For 11 crystals of two elements, UPET calculations at the PET-OMat-S level give the minimum optical phonon frequency and Poisson's ratio shown below.

| crystal | min. optical phonon at Γ (cm⁻¹) | Poisson's ratio |
|---|---|---|
| Al2Mo (P6/mmm) | -80.2 | 0.292 |
| Co2Cu (C2/m) | 119.5 | 0.312 |
| Ta5W3 (Cmm2) | 33.4 | 0.374 |
| LiCu2 (P6/mmm) | -80.2 | 0.399 |
| TaW7 (P-4m2) | 99.8 | 0.312 |
| Co3Ni2 (C2/m) | 192.0 | 0.267 |
| Mn3Fe5 (Cmm2) | 39.7 | 0.300 |
| Fe3Co5 (Pmm2) | 142.6 | 0.285 |
| Si3Ge (P-4m2) | 127.4 | 0.211 |
| SrSi2 (CdI2 type) | 152.9 | 0.210 |
| Ni5Ir3 (Cmm2) | 89.5 | 0.306 |

By and large, the crystals with the higher Poisson's ratio are those with the lower minimum optical phonon frequency. Against this tendency, the Poisson's ratio of Co2Cu exceeds that of Al2Mo (0.312 against 0.292), while its minimum optical phonon frequency is higher: 119.5 cm⁻¹ against -80.2 cm⁻¹. TaW7 likewise runs against the trend. Its Poisson's ratio of 0.312 is higher than the 0.300 of Mn3Fe5, while its minimum optical phonon frequency of 99.8 cm⁻¹ is higher than the 39.7 cm⁻¹ of Mn3Fe5. The 3 entries that contain cobalt average 151.4 cm⁻¹ in minimum optical phonon frequency, against 47.8 cm⁻¹ for all other entries. A negative entry stands for an imaginary frequency. Such a mode means that the structure is not stable as given.